For 10 crystals that contain ruthenium we calculated the formation energy and density of states near the Fermi level with PBEsol in Quantum ESPRESSO 7.5, and the results are gathered in the table below.

| crystal | structure | formation energy (eV/atom) | DOS within 0.2 eV of the Fermi level (states/eV per atom) |
|---|---|---|---|
| NiCuRu | Imm2 | 0.242 | 1.5 |
| Co3NiRu3 | R3m | 0.186 | 1.4 |
| MnNiPtRu | Pmmm | -0.067 | 1.1 |
| CuRuMo2 | P4mm | 0.223 | 1.0 |
| Ru5Re3 | Pmm2 | -0.048 | 0.7 |
| LiLaRu2O6 | P4/mmm | -1.717 | 0.7 |
| RuW3N4 | P3m1 | -0.095 | 0.6 |
| Ti3Al2RuN2 | P3m1 | -0.944 | 0.6 |
| ZrTaRuN3 | P-6 | -0.696 | 0.6 |
| Sr2RuSnO6 | Fm-3m | -2.022 | 0.4 |

The highest formation energy in the table belongs to NiCuRu (0.242 eV/atom), and the lowest to Sr2RuSnO6 (-2.022 eV/atom). Sorting the table by density of states near the Fermi level shows the formation energy mostly rising with it, so crystals with a higher density of states near the Fermi level usually have a higher formation energy. One exception to this is LiLaRu2O6, which has a higher density of states near the Fermi level than RuW3N4 (0.7 states/eV per atom against 0.6 states/eV per atom), yet its formation energy of -1.717 eV/atom is lower than the -0.095 eV/atom of RuW3N4. Averaged over the 3 crystals that contain nickel, the formation energy is 0.120 eV/atom, compared with -0.757 eV/atom for the rest.